Results for films with (100) faces: surface energy and mean nearest-neighbour distance

For each of 16 films with (100) faces, the surface energy and mean nearest-neighbour distance were calculated with PET-OMAD-S using UPET 0.3.1 and are given in the table below.

<table>
<tr><th>crystal</th><th>crystal structure</th><th>film</th><th>surface energy (J/m²)</th><th>mean nearest-neighbour distance (Å)</th></tr>
<tr><td>HfTa4C5(100)</td><td>C2/m</td><td>18.2 Å</td><td>3.887</td><td>2.1578</td></tr>
<tr><td>YSc4N5(100)</td><td>C2/m</td><td>18.8 Å</td><td>2.987</td><td>2.1591</td></tr>
<tr><td>Sc3Al2N5(100)</td><td>C2/m</td><td>8.8 Å</td><td>2.950</td><td>1.9948</td></tr>
<tr><td>OsB2(100)</td><td>Pmmn</td><td>8.7 Å</td><td>2.720</td><td>1.8881</td></tr>
<tr><td>TiCu(100)</td><td>P4/nmm</td><td>4.6 Å</td><td>2.319</td><td>2.5606</td></tr>
<tr><td>ZrHfO4(100)</td><td>P2_1</td><td>15.1 Å</td><td>1.864</td><td>2.0574</td></tr>
<tr><td>WP2(100)</td><td>C2/m</td><td>14.9 Å</td><td>1.693</td><td>2.3931</td></tr>
<tr><td>Al3Cu4(100)</td><td>C2/m</td><td>8.4 Å</td><td>1.601</td><td>2.4868</td></tr>
<tr><td>TiSe(100)</td><td>Pnma</td><td>6.4 Å</td><td>1.455</td><td>2.4729</td></tr>
<tr><td>NiPdGe2(100)</td><td>Pmn2_1</td><td>5.3 Å</td><td>1.365</td><td>2.3622</td></tr>
<tr><td>ZnAl4Cu(100)</td><td>I422</td><td>12.2 Å</td><td>1.146</td><td>2.5163</td></tr>
<tr><td>NaLiAl2Se4(100)</td><td>C222_1</td><td>9.1 Å</td><td>0.926</td><td>2.4843</td></tr>
<tr><td>LaCu2Sn2(100)</td><td>P4/nmm</td><td>9.0 Å</td><td>0.836</td><td>2.6788</td></tr>
<tr><td>Ba2ZrO4(100)</td><td>I4/mmm</td><td>4.2 Å</td><td>0.747</td><td>2.1869</td></tr>
<tr><td>SrGa4(100)</td><td>I4/mmm</td><td>6.6 Å</td><td>0.684</td><td>2.7333</td></tr>
<tr><td>Sn(100)</td><td>I4/mmm</td><td>6.0 Å</td><td>0.437</td><td>3.0852</td></tr>
</table>

The surface energy and the mean nearest-neighbour distance tend to move in opposite directions. Where the surface energy is higher, the mean nearest-neighbour distance is mostly smaller. The tendency does not hold for TiCu(100) and Ba2ZrO4(100). Although TiCu(100) has the higher surface energy, 2.319 J/m² against 0.747 J/m², its mean nearest-neighbour distance of 2.5606 Å is larger than the 2.1869 Å of Ba2ZrO4(100). The extremes of mean nearest-neighbour distance are 3.0852 Å for Sn(100) and 1.8881 Å for OsB2(100).